Using VASP, I obtained the gap between filled and empty levels and substitution energy of 6 chromium-doped crystals that contain oxygen at the PBE level. These calculated values are listed in the table.

```
crystal    crystal structure                      defect  gap between filled and empty levels (eV)  substitution energy (eV)
Al2SiO5                 Pnma  Cr-doped, cell of 32 atoms                                       1.3                     3.593
VO                      R-3m  Cr-doped, cell of 32 atoms                                       0.5                     1.046
Ba2MnO3                 C2/c  Cr-doped, cell of 24 atoms                                       0.3                     0.392
Mn2BiSbO6                 R3  Cr-doped, cell of 30 atoms                                       0.0                    -0.538
HfTiNi2O6                 R3  Cr-doped, cell of 40 atoms                                       0.0                    -1.975
NiWO4                   P2/c  Cr-doped, cell of 24 atoms                                       0.0                    -2.267
```

On the whole, the substitution energy rises with the gap between filled and empty levels: where the gap between filled and empty levels is larger, the substitution energy is mostly higher too. Of the crystals in the table, Cr-doped Al2SiO5 has the highest substitution energy, 3.593 eV, and Cr-doped NiWO4 has the lowest, -2.267 eV. The reported defect energies apply to neutral defects and use the pure elements as the source and sink of atoms.